For 8 crystals of 5 elements, the following table gives the Poisson's ratio and elastic constant C12 as calculated with PET-OMat-S+D3(BJ) in UPET 0.3.1.

```
crystal        structure  Poisson's ratio  C12 (GPa)
Sr2CaGa3Si3H3         R3            0.175         37
Sr2CaGa3Sn3H3         R3            0.219         30
GaIn3TeSeS2         P3m1            0.268         24
Ga4In4Sb4As3P       P3m1            0.285         39
Ga4In4Sb4AsP3       P3m1            0.288         40
Zn3CdTe2SeS         P3m1            0.351         39
Zn2Hg2TeSe2S        P3m1            0.357         41
NaLaMgMoO6         F-43m            0.363         88
```

Of all the crystals in the table, NaLaMgMoO6 has the highest Poisson's ratio at 0.363, while Sr2CaGa3Si3H3 has the lowest Poisson's ratio at 0.175. As a rule of thumb, the Poisson's ratio tends to be higher where the elastic constant C12 is higher. There are exceptions. Sr2CaGa3Si3H3 goes against this: its elastic constant C12 is higher than that of GaIn3TeSeS2 (37 GPa against 24 GPa), yet its Poisson's ratio is lower (0.175 against 0.268).